# Volume per atom, density and minimum direct gap of crystals that contain phosphorus

The table covers 8 crystals that contain phosphorus. Their volume per atom, density and minimum direct gap were not measured but calculated, using PBE+D3(BJ) as implemented in GPAW. Mean atomic masses were taken from the formulas, not from the calculations.

| crystal | structure | volume per atom (Å³) | mean atomic mass (u) | density (g/cm³) | minimum direct gap (eV) |
|---|---|---|---|---|---|
| ZnHgPI | P3m1 | 27.3 | 106 | 6.4 | 0.1 |
| Bi2PICl2 | Pmn2_1 | 30.7 | 108 | 5.8 | 1.1 |
| GaIn2P3 | P3m1 | 23.8 | 65 | 4.6 | 0.6 |
| AlGaInP3 | P3m1 | 22.1 | 51 | 3.8 | 1.2 |
| Al2InP3 | P3m1 | 21.9 | 44 | 3.3 | 1.9 |
| CaMgPBr | R3m | 23.8 | 44 | 3.1 | 2.1 |
| Al2GaP3 | P3m1 | 20.4 | 36 | 2.9 | 2.2 |
| AlB3P4 | Imm2 | 17.0 | 23 | 2.2 | 0.9 |

In most pairs of crystals, the one with the higher mean atomic mass also had the higher density. Not every pair followed it. Bi2PICl2 had a higher mean atomic mass than ZnHgPI (108 u against 106 u), but a density of 5.8 g/cm³, which was lower than the 6.4 g/cm³ of ZnHgPI.

The lower density of Bi2PICl2 comes entirely from the space its atoms occupy. Its volume per atom is 30.7 Å³, compared with 27.3 Å³ for ZnHgPI, and this more than offsets its heavier atoms. Of all entries, ZnHgPI had the highest density, at 6.4 g/cm³, and AlB3P4 the lowest, at 2.2 g/cm³.